Calculations with revPBE in VASP 6.6.1 were carried out for 12 films with (11-20) faces, and the resulting work function and density of states near the Fermi level are collected in the table. Structural relaxation was done separately with PBEsol, and the relaxed structures were used as input.

```
crystal          crystal structure                    film  work function (eV)  DOS within 0.2 eV of the Fermi level (states/eV per atom)
Ge2As3P5(11-20)                  –  9 Å, Ge at the surface                4.65                                                      0.543
Si2As3P5(11-20)                  –  9 Å, Si at the surface                4.89                                                      0.523
AlCoRh(11-20)                 P3m1                   6.7 Å                4.16                                                      1.046
Si2GeC(11-20)                  R3m                   7.0 Å                4.58                                                      0.212
PtTe2(11-20)             CdI2 type                  10.1 Å                4.68                                                      0.466
TaN(11-20)                 WC type                   7.3 Å                4.32                                                      0.525
NbN(11-20)                 WC type                  10.3 Å                3.91                                                      0.450
SrZnGaPt(11-20)                R3m                  10.9 Å                3.43                                                      0.547
PdPtTe2(11-20)                 R3m                   8.0 Å                4.67                                                      0.680
YAl2Ge2(11-20)               P-3m1                   8.5 Å                3.87                                                      0.589
FeCo2(11-20)                 P-3m1                   6.2 Å                4.16                                                      1.081
VGaC2(11-20)                  P3m1                   8.4 Å                3.95                                                      0.369
```

Within this table, density of states near the Fermi level cannot be predicted from work function in any evident way. The lowest density of states near the Fermi level is obtained for Si2GeC(11-20) (0.212 states/eV per atom) and the highest density of states near the Fermi level for FeCo2(11-20) (1.081 states/eV per atom).